# Computed transverse speed of sound, bulk modulus and volume per atom for crystals that contain beryllium

Calculated values of transverse speed of sound, bulk modulus and volume per atom for 12 crystals that contain beryllium are collected in the table. The calculations used SevenNet-l3i5 in SevenNet 0.13.0. Only the formula is needed for the mean atomic mass, so this column is not a calculated result.

```
crystal         structure  transverse speed of sound (km/s)  bulk modulus (GPa)  mean atomic mass (u)  volume per atom (Å³)
KBe2BH2O3             R32                               4.5                57.8                    13                12.294
LaScBe2O5              Cc                               3.4                93.4                    31                11.414
NaBeAs           P6_3/mmc                               2.8                43.0                    36                19.127
LaYBe2O5               Cc                               3.5               136.6                    36                11.073
BeSe          zinc blende                               3.2                79.5                    44                17.405
MnBe3Se4            P-43m                               2.8                69.0                    50                19.672
Zn6Be2TeSeS6           Pm                               2.6                67.1                    51                20.390
MnBeSe2             P-4m2                               2.4                70.2                    55                21.708
MgBeGe2As4            I-4                               2.1                57.2                    60                22.910
Zn2Be2TeSe3          Pmm2                               2.4                59.5                    64                21.947
ZnBe2CdTeSe3         Pmm2                               2.2                54.2                    70                23.209
Be3CdTe4            P-43m                               2.1                44.1                    81                26.227
```

A mean transverse speed of sound of 3.8 km/s belongs to the 3 crystals that contain oxygen. For the remaining crystals it is 2.5 km/s. A tendency is clear: where the volume per atom is larger, the transverse speed of sound is mostly lower. Compare KBe2BH2O3 with LaScBe2O5: KBe2BH2O3 has the larger volume per atom, 12.294 Å³ against 11.414 Å³, and still its transverse speed of sound (4.5 km/s) is higher than that of LaScBe2O5 (3.4 km/s).